Calculations with LDA (VWN) in FLEUR gave Fermi velocity and density of states near the Fermi level for 14 crystals that contain aluminium. The table collects the results. These calculations start from structures relaxed with r2SCAN. No calculation enters the mean atomic mass. It is fixed by the composition.

```
crystal               mean Fermi velocity (×10⁵ m/s)  DOS within 0.2 eV of the Fermi level (states/eV per atom)  mean atomic mass (u)
LiAl3 (Cu3Au type)                            11.572                                                      0.327                  22.0
AlP (WC type)                                 11.564                                                      0.304                  29.0
TiAl (P4/mmm)                                  3.587                                                      0.939                  37.4
AlNi (R-3m)                                    6.329                                                      0.393                  42.8
Al2NiCu (P4mm)                                 6.653                                                      0.311                  44.1
Al2Ru (antifluorite)                           7.578                                                      0.413                  51.7
Al2NiRu (Heusler)                              4.501                                                      0.406                  53.4
Al2CoRu (Heusler)                              4.382                                                      0.606                  53.5
AlGaCo2 (Heusler)                              2.832                                                      0.603                  53.6
AlCuAg (P3m1)                                  9.331                                                      0.308                  66.1
Nb2AlCu (Pmmm)                                 3.812                                                      0.657                  69.1
AlCuPd2 (Heusler)                              7.249                                                      0.422                  75.8
Al2Au (antifluorite)                          10.899                                                      0.307                  83.6
AlCuAgPt (Pmmm)                                7.242                                                      0.364                  98.4
```

- At 0.939 states/eV per atom, TiAl has the highest density of states near the Fermi level in the table. At the other end stands AlP, with 0.304 states/eV per atom.
- Crystals with a higher density of states near the Fermi level mostly have a lower Fermi velocity. The rule has exceptions.
- Compare Al2Ru with Al2NiCu. The density of states near the Fermi level of Al2Ru is higher: 0.413 states/eV per atom against 0.311 states/eV per atom. The Fermi velocity of Al2Ru is higher: 7.578 ×10⁵ m/s against 6.653 ×10⁵ m/s.
- Another departure from the tendency involves AlCuPd2 and AlNi. Of the two, AlCuPd2 has the higher density of states near the Fermi level (0.422 states/eV per atom versus 0.393 states/eV per atom). Its Fermi velocity is higher, however, with 7.249 ×10⁵ m/s versus 6.329 ×10⁵ m/s for AlNi.
- The density of states near the Fermi level hardly separates Al2NiCu (0.311 states/eV per atom) from Al2Au (0.307 states/eV per atom). The Fermi velocity does, at 6.653 ×10⁵ m/s against 10.899 ×10⁵ m/s.